# Results for crystals of space group P2/m that contain palladium: transverse speed of sound, shear modulus and lattice parameter a

Below are transverse speed of sound, shear modulus and lattice parameter a for 12 crystals of space group P2/m that contain palladium. These are calculated values, obtained with PET-OMat-S in UPET. Unlike the other columns, the mean atomic mass follows directly from the formula.

```
crystal	transverse speed of sound (km/s)	shear modulus (GPa)	mean atomic mass (u)	a (Å)
PdSnTe2S2	1.6	16	90.7	5.864
ZrPdTe2S2	1.8	19	86.2	6.207
VPdTe2S2	1.9	21	79.4	5.698
PdPtTe2S2	1.8	23	103.5	5.309
NiPdIrRuSi8	2.3	33	56.9	6.782
Co2AgPd	2.4	58	83.0	4.659
Fe2CoPd	2.5	58	69.3	4.504
MnFe2Pd3	2.6	66	81.0	4.619
CoPd2Pt	2.3	70	116.7	4.708
Fe2Co2NiPd3	2.8	78	75.9	4.574
Co3Ni4Pd	3.1	88	64.7	5.081
FeNiPdPt	2.7	98	104.0	4.524
```

Where the transverse speed of sound is higher, the shear modulus is mostly higher too. An exception: Fe2CoPd has a higher transverse speed of sound than CoPd2Pt (2.5 km/s against 2.3 km/s), yet its shear modulus of 58 GPa is lower than the 70 GPa of CoPd2Pt.

Mean transverse speed of sound: 1.8 km/s for the 4 crystals that contain sulfur, 2.6 km/s for the rest. Co3Ni4Pd and PdSnTe2S2 mark the two ends of the transverse speed of sound range. The value is 3.1 km/s for Co3Ni4Pd and 1.6 km/s for PdSnTe2S2.